For 8 crystals that contain ruthenium, the maximum lasting d-shell moment and quasiparticle mass enhancement were calculated with PBEsol+DMFT using w2dynamics 1.1.5 on the bands of Quantum ESPRESSO 7.5 and are given below. Before the calculations, each crystal structure was relaxed with PBEsol. DMFT describes the paramagnet at 600 K. The mean atomic mass requires no calculation, as the formula determines it.

<table>
<tr><th>crystal</th><th>max. lasting moment of a d shell (μB)</th><th>mass enhancement</th><th>mean atomic mass (u)</th></tr>
<tr><td>Al4Co3Ni2Ru3 (P2/m)</td><td>0.41</td><td>1.5</td><td>58.8</td></tr>
<tr><td>LaRu2Ge2 (I4/mmm)</td><td>0.07</td><td>1.1</td><td>97.3</td></tr>
<tr><td>RuSbO3 (R3c)</td><td>0.21</td><td>1.3</td><td>54.2</td></tr>
<tr><td>CoIr2Ru (Cm)</td><td>0.57</td><td>1.5</td><td>136.1</td></tr>
<tr><td>Mn3FeRu12 (Im-3m)</td><td>1.50</td><td>2.0</td><td>89.6</td></tr>
<tr><td>AgRu (P4/mmm)</td><td>0.45</td><td>1.5</td><td>104.5</td></tr>
<tr><td>AgRu (R-3m)</td><td>0.44</td><td>1.5</td><td>104.5</td></tr>
<tr><td>AlCoCuRu (P4mm)</td><td>0.51</td><td>1.6</td><td>62.6</td></tr>
</table>

The largest maximum lasting d-shell moment belongs to Mn3FeRu12 (1.50 μB), the smallest to LaRu2Ge2 (0.07 μB). Crystals with a larger quasiparticle mass enhancement tend to have a larger maximum lasting d-shell moment as well. The trend does not hold for AlCoCuRu and CoIr2Ru. Although the quasiparticle mass enhancement of AlCoCuRu is larger (1.6 versus 1.5), its maximum lasting d-shell moment, 0.51 μB, is smaller than that of CoIr2Ru, 0.57 μB.